### Degree of spin polarisation near the Fermi level and maximum atomic spin moment for a set of crystals of three elements

This table lists the degree of spin polarisation near the Fermi level and maximum atomic spin moment of 6 crystals of three elements, which I calculated with PW91 in FLEUR MaX-R8.1. The geometries were relaxed with PBE in a separate step before I ran these calculations. Note on the mean atomic mass: it is derived from the formula, not from the calculations.

| crystal | mean atomic mass (u) | degree of spin polarisation (%) | max. spin moment of an atom (μB) |
|---|---|---|---|
| ScMn2Sb2 (P-3m1) | 79.67 | 25.6 | 2.98 |
| GdMn2Sb2 (P-3m1) | 102.13 | 75.8 | 6.96 |
| LuMn2Sb2 (P-3m1) | 105.67 | 69.6 | 3.74 |
| IrMoO4 (Cmmm) | 58.69 | 22.8 | 0.78 |
| YMn2Sb2 (P-3m1) | 88.46 | 69.8 | 3.77 |
| HfVN2 (P-3m1) | 64.36 | 17.4 | 0.92 |

The degree of spin polarisation near the Fermi level ranges from 17.4 % for HfVN2 up to 75.8 % for GdMn2Sb2. I see a tendency for crystals with a higher degree of spin polarisation near the Fermi level to have a larger maximum atomic spin moment too, with some exceptions. This does not hold for IrMoO4 and HfVN2: IrMoO4 has the higher degree of spin polarisation near the Fermi level of the two, 22.8 % against 17.4 %, and still the smaller maximum atomic spin moment, 0.78 μB against 0.92 μB.